A comparison of band gap, mean nearest-neighbour distance, ionisation energy and surface energy across films that contain lead

This table summarizes calculated values of band gap, mean nearest-neighbour distance, ionisation energy and surface energy for 9 films that contain lead. Each value comes from PBEsol, as implemented in Quantum ESPRESSO.

```
crystal            crystal structure    film  band gap (eV)  mean nearest-neighbour distance (Å)  ionisation energy (eV)  surface energy (J/m²)
Pb4TeSe2S(100)                I4/mmm  15.4 Å            0.3                               2.9233                   4.281                   0.24
GePb4Te4Se(11-20)                R3m   4.4 Å            1.0                               2.8798                   4.704                   0.25
Sn4PbSe5(110)                 I4/mmm  12.0 Å            0.4                               2.8022                   4.088                   0.17
Pb5SeS4(010)                    Immm  11.9 Å            1.0                               2.7605                   4.434                   0.22
PbCl2(100)                      Pnma   7.5 Å            2.8                               2.7352                   5.693                   0.44
Pb2SeS(11-20)                   P3m1   6.3 Å            0.5                               2.6797                   4.640                   0.50
MgPbSeS(11-20)                   R3m   4.0 Å            2.5                               2.5249                   5.333                   0.30
PbS2(100)                     I4/mcm  12.1 Å            0.3                               2.3734                   4.714                   0.43
CaPbF4(010)                   P2_1/m   3.8 Å            5.1                               2.2631                   7.086                   0.25
```

Among these crystals, Pb4TeSe2S(100) has the largest mean nearest-neighbour distance, at 2.9233 Å, while CaPbF4(010) has the smallest, at 2.2631 Å. In most cases, a crystal with a larger mean nearest-neighbour distance than another has a lower ionisation energy. Among the departures from this tendency is GePb4Te4Se(11-20). Its mean nearest-neighbour distance of 2.8798 Å exceeds the 2.7605 Å of Pb5SeS4(010), whereas its ionisation energy (4.704 eV) is higher than the 4.434 eV found for Pb5SeS4(010). Although the mean nearest-neighbour distance of Pb5SeS4(010) (2.7605 Å) is close to that of PbCl2(100) (2.7352 Å), the ionisation energy is quite different: 4.434 eV for Pb5SeS4(010) against 5.693 eV for PbCl2(100).